The table below gives the formation energy, band gap and mean nearest-neighbour distance of 9 crystals of space group I-42m. I calculated all values with r2SCAN+D4 in the unnamed plane-wave code.

```
crystal     formation energy (eV/atom)  band gap (eV)  mean nearest-neighbour distance (Å)
KAg2AsO4                         −1.17           0.63                               2.0005
Zn3CdSe4                         −0.61           1.81                               2.5139
Be2InCuS4                        −0.95           2.11                               2.1974
Zn2GaAgS4                        −0.86           2.09                               2.3199
Zn2AlAgS4                        −0.99           2.47                               2.3063
Be2GaCuS4                        −1.01           2.49                               2.1618
ZnCd3Se4                         −0.59           1.26                               2.6114
Zn2AlAgO4                        −1.85           0.78                               1.8858
Zn2AlCuTe4                       −0.48           1.71                               2.5956
```

ZnCd3Se4 has the largest mean nearest-neighbour distance in the table, at 2.6114 Å, while Zn2AlAgO4 has the smallest, at 1.8858 Å. Where one crystal has a larger mean nearest-neighbour distance than another, its formation energy is in most cases higher too. Compared with Be2InCuS4, Zn2AlAgS4 has a larger mean nearest-neighbour distance, 2.3063 Å against 2.1974 Å. Its formation energy, however, is lower: −0.99 eV/atom for Zn2AlAgS4 and −0.95 eV/atom for Be2InCuS4.